## Calculated band gaps for crystals that contain arsenic

Below are the band gaps of 16 crystals that contain arsenic. None of these numbers are measured. They come from HSE06@PBE calculations done in GPAW 26.7.0. Before these calculations, the structures had been relaxed with a different method, PBEsol. The average atomic mass is just a consequence of the composition, so it is not an output of the calculations.

\begin{tabular}{lrrr}
\hline
crystal & structure & band gap (eV) & mean atomic mass (u) \\
\hline
Al2GaAs3 & P3m1 & 1.90 & 58.08 \\
BaCaMg4As4 & P2/m & 1.79 & 57.43 \\
Al4As3N & I-42m & 1.39 & 43.34 \\
Ca3AsCl3 & Pm-3m & 2.83 & 43.07 \\
AlGa5As6 & Pmm2 & 1.45 & 68.76 \\
Al5GaIn2As8 & I-4m2 & 1.69 & 64.60 \\
AlGa7Sb3As5 & Pm & 0.81 & 78.43 \\
RuAs2 & Pnnm & 0.94 & 83.64 \\
AlGaIn2As2P2 & C2 & 1.60 & 67.27 \\
ZnGeAs2 & I-42d & 0.93 & 71.96 \\
BaCdAsF & P4/nmm & 1.65 & 85.92 \\
Al3AsP2 & Imm2 & 2.15 & 36.30 \\
Al2In2AsP3 & Amm2 & 1.90 & 56.43 \\
HfGeSn2As4 & Cm & 0.74 & 98.53 \\
Ca3As2O8 & R-3m & 5.90 & 30.62 \\
AlGa3SbAs2P & Pm & 1.07 & 67.34 \\
\hline
\end{tabular}

Looking at the band gap, the range runs from 0.74 eV for HfGeSn2As4 up to 5.90 eV for Ca3As2O8. If you compare band gaps and mean atomic masses, the crystals with the larger band gaps mostly have the lower mean atomic masses.

Al5GaIn2As8 goes against this. Its band gap is larger than that of Al4As3N (1.69 eV against 1.39 eV), yet its mean atomic mass is higher (64.60 u against 43.34 u). Averaged over the 3 entries that contain calcium, the band gap is 3.51 eV, compared with 1.40 eV for the remaining ones.